### Point defects in crystals that contain aluminium compared by maximum shift of a host atom and maximum gap near the Fermi level

Calculated values of maximum shift of a host atom and maximum gap near the Fermi level for 11 point defects in crystals that contain aluminium are collected in the table. The calculations used PBEsol in the unnamed plane-wave code.

```json
[
  {"crystal": "Al2GaIn3N6", "crystal structure": "Cm", "defect": "Al-on-In antisite (site 1 of 2), cell of 36 atoms", "max. shift of a host atom (Å)": 0.2, "max. gap near the Fermi level (eV)": 0.812},
  {"crystal": "Al2GaInN4", "crystal structure": "Cm", "defect": "Ga vacancy (site 2 of 2), cell of 31 atoms", "max. shift of a host atom (Å)": 0.2, "max. gap near the Fermi level (eV)": 0.800},
  {"crystal": "Al4GaSb5", "crystal structure": "R3m", "defect": "Ga vacancy, cell of 39 atoms", "max. shift of a host atom (Å)": 0.4, "max. gap near the Fermi level (eV)": 0.579},
  {"crystal": "Al5In2Sb6As", "crystal structure": "Cm", "defect": "In interstitial, cell of 29 atoms", "max. shift of a host atom (Å)": 0.4, "max. gap near the Fermi level (eV)": 0.545},
  {"crystal": "AlIn3N4", "crystal structure": "P3m1", "defect": "N vacancy (site 1 of 4), cell of 31 atoms", "max. shift of a host atom (Å)": 0.2, "max. gap near the Fermi level (eV)": 0.810},
  {"crystal": "AlGa2P3", "crystal structure": "P3m1", "defect": "Al-on-Ga antisite (site 3 of 4), cell of 48 atoms", "max. shift of a host atom (Å)": 0.0, "max. gap near the Fermi level (eV)": 1.427},
  {"crystal": "LaAlO3", "crystal structure": "R-3c", "defect": "O vacancy, cell of 39 atoms", "max. shift of a host atom (Å)": 0.1, "max. gap near the Fermi level (eV)": 2.177},
  {"crystal": "Al5As3P2", "crystal structure": "R3m", "defect": "Li interstitial, cell of 41 atoms", "max. shift of a host atom (Å)": 0.1, "max. gap near the Fermi level (eV)": 1.123},
  {"crystal": "Al2GaN3", "crystal structure": "Cmc2_1", "defect": "Ga-on-Al antisite (site 2 of 2), cell of 48 atoms", "max. shift of a host atom (Å)": 0.1, "max. gap near the Fermi level (eV)": 3.212},
  {"crystal": "ScAlN2", "crystal structure": "Pmmm", "defect": "Al vacancy, +1.6% biaxial strain in the (100) plane, cell of 63 atoms", "max. shift of a host atom (Å)": 0.3, "max. gap near the Fermi level (eV)": 0.654},
  {"crystal": "AlN", "crystal structure": "wurtzite", "defect": "N vacancy, +1% biaxial strain in the (0001) plane, cell of 35 atoms", "max. shift of a host atom (Å)": 0.0, "max. gap near the Fermi level (eV)": 2.675}
]
```

Crystals with a larger maximum gap near the Fermi level mostly have a smaller maximum shift of a host atom, though not without exceptions. Compare the Ga-on-Al antisite in Al2GaN3 with the Al-on-Ga antisite in AlGa2P3: the Ga-on-Al antisite in Al2GaN3 has the larger maximum gap near the Fermi level, 3.212 eV against 1.427 eV, and still its maximum shift of a host atom (0.1 Å) is larger than that of the Al-on-Ga antisite in AlGa2P3 (0.0 Å).

For the 4 crystals that contain indium, the mean maximum gap near the Fermi level comes to 0.742 eV. The other crystals give a mean of 1.692 eV. Of the crystals in the table, the Ga-on-Al antisite in Al2GaN3 has the largest maximum gap near the Fermi level, 3.212 eV, and the In interstitial in Al5In2Sb6As the smallest maximum gap near the Fermi level, 0.545 eV.